Longitudinal speed of sound, basal-plane phonon-limited electron mobility at 300 K and Poisson's ratio of crystals of three elements

Using PBEsol in Quantum ESPRESSO 7.5, we calculated the longitudinal speed of sound, basal-plane phonon-limited electron mobility at 300 K and Poisson's ratio of 14 crystals of three elements, and the results are listed below. The mobility also draws on other calculations: HSE06 bands from VASP, and GGA electron–phonon couplings from Quantum ESPRESSO.

```
crystal,longitudinal speed of sound (km/s),basal-plane phonon-limited electron mobility at 300 K (cm²/(V s)),Poisson's ratio
GaInP2 (P-4m2),5.376,2327.8,0.28
GaAlN2 (R3m),8.523,1285.7,0.26
AlIn2N3 (P-3m1),6.933,1270.7,0.26
InAlN2 (R3m),6.913,1113.1,0.30
InAlN2 (R-3m),7.628,1027.1,0.24
GaAlN2 (P4/mmm),9.201,915.7,0.20
Al2GaN3 (P3m1),9.101,475.4,0.26
MgCdSe2 (P3m1),3.907,406.4,0.37
AlInP2 (R3m),5.837,278.5,0.29
AlInP2 (P-4m2),5.848,245.7,0.29
MgZnSe2 (R-3m),4.741,174.1,0.29
AlBAs2 (P-4m2),6.412,169.0,0.23
MgB2C2 (P-3m1),12.265,131.2,0.19
KRhO2 (R-3m),6.231,28.6,0.26
```

For these crystals, Poisson's ratio and basal-plane phonon-limited electron mobility at 300 K do not follow each other in any clear way. The 4 crystals that contain gallium have a mean basal-plane phonon-limited electron mobility at 300 K of 1251.2 cm²/(V s). The rest average 484.4 cm²/(V s).